Band gaps of crystals that contain antimony

This file holds band gaps for 15 crystals that contain antimony. The values come from mBJ calculations run in VASP. The structures used here come from an earlier relaxation with PBEsol. The column for mean atomic mass is taken from the formula. No calculation was needed for it. Not all of these crystals may be possible to make. Calculations of this kind do not show this. Some exist only on paper.

| crystal | structure | mean atomic mass (u) | band gap (eV) |
|---|---|---|---|
| SbAsO4 | I4_1/a | 43.4 | 2.97 |
| TaSbO5 | Pm | 54.7 | 2.51 |
| TaIn2SbO8 | Cm | 55.0 | 3.34 |
| PbSb2O6 | P-31m | 60.7 | 3.09 |
| Al2SbAs | R3m | 62.7 | 1.13 |
| TaInBiSbO8 | Cm | 62.9 | 3.51 |
| InCdSbS4 | I-4 | 68.2 | 1.35 |
| Ga2In2SbP3 | Cmm2 | 73.0 | 0.83 |
| Ga4SbAs3 | Cm | 78.2 | 0.79 |
| Al3GaSb4 | P-43m | 79.7 | 1.08 |
| Al3InSb4 | Amm2 | 85.4 | 1.35 |
| Ge3Sb4 | I-43d | 100.7 | 0.00 |
| In6BiSbAs2P2 | C2 | 102.6 | 0.16 |
| CsHgSb | P6_3/mmc | 151.8 | 0.00 |
| LuPtSb | half-Heusler | 163.9 | 0.25 |

Sorting by band gap roughly reverses the order by mean atomic mass. Crystals with a larger band gap mostly have a lower mean atomic mass. Compare TaInBiSbO8 and TaSbO5. TaInBiSbO8 has the larger band gap, 3.51 eV against 2.51 eV. But its mean atomic mass is higher, 62.9 u against 54.7 u.